# Substitution energy and maximum gap near the Fermi level across a set of point defects in crystals that contain selenium

Using rev-vdW-DF2 calculations run in Quantum ESPRESSO 7.5, the substitution energy and maximum gap near the Fermi level were determined for 10 point defects in crystals that contain selenium. The results are shown below.

| crystal | crystal structure | defect | substitution energy (eV) | max. gap near the Fermi level (eV) |
|---|---|---|---|---|
| ZrHf3Se8 | P2/m | S-doped, cell of 24 atoms | -0.6 | 0.343 |
| MoTeSe | P6_3mc | Bi-doped, cell of 24 atoms | 1.2 | 0.524 |
| MgIn2Se4 | R-3m | Ga-doped, cell of 28 atoms | 2.2 | 0.307 |
| W4Te7Se | Pm | Mo-doped, cell of 24 atoms | -0.6 | 0.708 |
| SnSe2 | CdI2 type | Pd-doped, cell of 27 atoms | 0.2 | 0.380 |
| WMoTe3Se | P3m1 | Nb-doped, cell of 24 atoms | -1.0 | 0.387 |
| Ga2SeS | P-6m2 | Bi-doped, cell of 32 atoms | 2.5 | 0.810 |
| WSe2 | P6_3/mmc | Cl-doped, cell of 24 atoms | 0.8 | 0.267 |
| WMo2Se2S4 | P3m1 | Br-doped, cell of 36 atoms | 1.0 | 0.251 |
| SnSb2Te2Se2 | R3m | As-doped, cell of 28 atoms | 0.4 | 0.297 |

Comparing the substitution energy with the maximum gap near the Fermi level across the table reveals no clear trend. The energies listed are for neutral defects, where atoms are exchanged with the pure elements.